Distance to the site's neighbours and maximum gap near the Fermi level for a set of tin-doped crystals

Below are 10 tin-doped crystals with their distance to the site's neighbours and maximum gap near the Fermi level, all calculated with PBE using GPAW 26.7.0.

```
crystal     crystal structure                                                                defect  mean distance to neighbours (Å)  max. gap near the Fermi level (eV)
BaAlSiH                  P3m1  Sn-doped, +0.5% biaxial strain in the (0001) plane, cell of 36 atoms                           1.9324                               0.559
CdPtF6                    R-3                                            Sn-doped, cell of 32 atoms                           1.9916                               2.045
TiO2                     Pnma                                            Sn-doped, cell of 24 atoms                           2.0105                               2.889
LaScAlBiO6                 R3                                            Sn-doped, cell of 40 atoms                           2.0771                               2.396
YScInN3                  Imm2                                            Sn-doped, cell of 30 atoms                           2.3137                               1.228
Si3Ge                   P-3m1                                            Sn-doped, cell of 32 atoms                           2.5380                               0.287
Al2GaSb3                 Imm2                                            Sn-doped, cell of 30 atoms                           2.6565                               0.731
Ga3AlAs4                 P3m1                                            Sn-doped, cell of 32 atoms                           2.6660                               0.211
Al2Ga3As5                 R3m                                            Sn-doped, cell of 30 atoms                           2.6877                               0.327
AlInAsP                    Pm                                            Sn-doped, cell of 24 atoms                           2.7172                               0.242
```

Of these, Sn-doped TiO2 has the largest maximum gap near the Fermi level (2.889 eV) and Sn-doped Ga3AlAs4 the smallest maximum gap near the Fermi level (0.211 eV). As a tendency, the distance to the site's neighbours is smaller where the maximum gap near the Fermi level is larger. The tendency does not hold for Sn-doped LaScAlBiO6 against Sn-doped BaAlSiH. With a maximum gap near the Fermi level of 2.396 eV against 0.559 eV, Sn-doped LaScAlBiO6 still has a distance to the site's neighbours of 2.0771 Å, which is larger than the 1.9324 Å of Sn-doped BaAlSiH. Those that contain arsenic, 3 in all, average 0.260 eV in maximum gap near the Fermi level. The remaining crystals average 1.448 eV.